Below are 10 crystals that contain nickel with their Fermi velocity and density of states near the Fermi level. The values come from LAK calculations run in VASP. The structures come from an earlier relaxation with PBE. The mean atomic mass is given for reference. It is derived from the formula, not computed.

```json
[
  {"crystal": "NiPt (CsCl type)", "mean atomic mass (u)": 127, "mean Fermi velocity (×10⁵ m/s)": 3.6, "DOS within 0.2 eV of the Fermi level (states/eV per atom)": 1.486},
  {"crystal": "TiNiWMo (F-43m)", "mean atomic mass (u)": 97, "mean Fermi velocity (×10⁵ m/s)": 2.7, "DOS within 0.2 eV of the Fermi level (states/eV per atom)": 1.232},
  {"crystal": "NiSb (NiAs type)", "mean atomic mass (u)": 90, "mean Fermi velocity (×10⁵ m/s)": 6.7, "DOS within 0.2 eV of the Fermi level (states/eV per atom)": 0.441},
  {"crystal": "AlNiCuW (P4mm)", "mean atomic mass (u)": 83, "mean Fermi velocity (×10⁵ m/s)": 4.4, "DOS within 0.2 eV of the Fermi level (states/eV per atom)": 0.529},
  {"crystal": "NiCuRh (P3m1)", "mean atomic mass (u)": 75, "mean Fermi velocity (×10⁵ m/s)": 5.8, "DOS within 0.2 eV of the Fermi level (states/eV per atom)": 0.517},
  {"crystal": "GaNi2Ru (Heusler)", "mean atomic mass (u)": 72, "mean Fermi velocity (×10⁵ m/s)": 4.2, "DOS within 0.2 eV of the Fermi level (states/eV per atom)": 0.670},
  {"crystal": "MgNi2Sn (Heusler)", "mean atomic mass (u)": 65, "mean Fermi velocity (×10⁵ m/s)": 6.3, "DOS within 0.2 eV of the Fermi level (states/eV per atom)": 0.513},
  {"crystal": "NbAlNiCu (P4mm)", "mean atomic mass (u)": 61, "mean Fermi velocity (×10⁵ m/s)": 4.5, "DOS within 0.2 eV of the Fermi level (states/eV per atom)": 0.740},
  {"crystal": "VNi2 (Immm)", "mean atomic mass (u)": 56, "mean Fermi velocity (×10⁵ m/s)": 3.5, "DOS within 0.2 eV of the Fermi level (states/eV per atom)": 0.837},
  {"crystal": "Al2NiCu (Cm)", "mean atomic mass (u)": 44, "mean Fermi velocity (×10⁵ m/s)": 8.4, "DOS within 0.2 eV of the Fermi level (states/eV per atom)": 0.226}
]
```

Among these crystals, NiPt has the highest density of states near the Fermi level (1.486 states/eV per atom) and Al2NiCu the lowest density of states near the Fermi level (0.226 states/eV per atom). There is a broad trend in the table. A higher density of states near the Fermi level tends to go with a lower Fermi velocity, though not in every case. Not every crystal fits. NiPt has the higher density of states near the Fermi level (1.486 states/eV per atom, against 1.232 states/eV per atom for TiNiWMo) but the higher Fermi velocity (3.6 ×10⁵ m/s, against 2.7 ×10⁵ m/s).